**Calculated Grüneisen parameter and Debye temperature of crystals that contain mercury**

The table below gives the calculated Grüneisen parameter and Debye temperature of 11 crystals that contain mercury, obtained with PBEsol in VASP.

| crystal | Grüneisen parameter at 300 K | elastic Debye temperature (K) |
|---|---|---|
| Al2HgS4 (I-4) | 0.58 | 276.2 |
| AlGaHgS4 (I-4) | 0.62 | 264.8 |
| Zn3HgSe4 (P-43m) | 0.74 | 225.9 |
| Y4CdHg3 (Im-3m) | 1.69 | 200.3 |
| CdHg2S3 (I-4m2) | 0.36 | 178.9 |
| CdHg3S4 (Cm) | 0.23 | 174.4 |
| In2HgSe4 (I-4) | 0.56 | 169.5 |
| HgCdSe2 (R3m) | 0.41 | 159.1 |
| BaSr2Hg3 (P-3m1) | 1.64 | 151.0 |
| MgHg2Te3 (I-4m2) | 0.46 | 144.8 |
| CdHg2Te3 (I-4m2) | 0.62 | 142.8 |

In this table there is no clear relation between Grüneisen parameter and Debye temperature.